This entry collects transverse speed of sound, elastic constant C13 and density of 6 crystals that contain lithium, each obtained with WC in SIESTA 5.4.2.

```
crystal,structure,transverse speed of sound (km/s),C13 (GPa),density (g/cm³)
CsLi3S2,P-3m1,1.5,6.27,1.927
Li2Pt,P6/mmm,2.0,42.51,8.645
NaLiCu2Se2,P4mm,2.0,29.36,4.958
Li2HfF6,P-31m,2.8,44.20,5.117
BaLi2O2,I4_1/amd,2.8,50.09,3.861
LiNbO3,R3c,3.8,72.08,4.622
```

Among these crystals, the highest density belongs to Li2Pt and the lowest density to CsLi3S2. The density and the transverse speed of sound show no clear relation in this table.